The following table contains calculated values of change in volume per atom, density of states near the Fermi level and distance to the site's neighbours for 9 point defects in crystals that contain silicon. The calculations were carried out in VASP 6.6.1 with PBEsol.

| crystal | crystal structure | defect | change in volume (%) | DOS within 0.4 eV of the Fermi level (states/eV per atom) | mean distance to neighbours (Å) |
|---|---|---|---|---|---|
| V3Si | Pm-3n | Hf-doped, cell of 32 atoms | 2.066 | 1.23 | 2.78 |
| PdPt3Si2Ge2 | Pm | 25% As | 1.878 | 0.30 | 2.60 |
| PdPtSi2 | Pmc2_1 | 12.5% As, +2.4% biaxial strain in the (010) plane | 1.097 | 0.30 | 2.68 |
| TiSi | Cmmm | Mg-doped, cell of 32 atoms | 0.616 | 0.60 | 2.75 |
| CoRuSi | P-62m | Al-doped, cell of 27 atoms | 0.588 | 1.11 | 2.52 |
| TaSiAs | P4/nmm | Ge-doped, cell of 24 atoms | 0.585 | 0.24 | 2.58 |
| PtSi | Pnma | 6.25% Pd | −0.138 | 0.24 | 2.66 |
| Si3C | P-4m2 | P-doped, cell of 32 atoms | −0.316 | 0.14 | 1.93 |
| Si7Sn | P3m1 | Al-doped, cell of 32 atoms | −1.210 | 0.08 | 2.41 |

It can be seen that change in volume per atom and density of states near the Fermi level mostly rise together: the crystals with a larger change in volume per atom usually have a higher density of states near the Fermi level. An exception to this tendency is formed by PdPt3Si2Ge2 with 25% As and Al-doped CoRuSi. The change in volume per atom of PdPt3Si2Ge2 with 25% As is larger (1.878 % against 0.588 %), yet its density of states near the Fermi level (0.30 states/eV per atom) is lower than that of Al-doped CoRuSi (1.11 states/eV per atom). Al-doped CoRuSi and Ge-doped TaSiAs have nearly the same change in volume per atom, 0.588 % and 0.585 %, but clearly different values of density of states near the Fermi level: 1.11 states/eV per atom for Al-doped CoRuSi and 0.24 states/eV per atom for Ge-doped TaSiAs.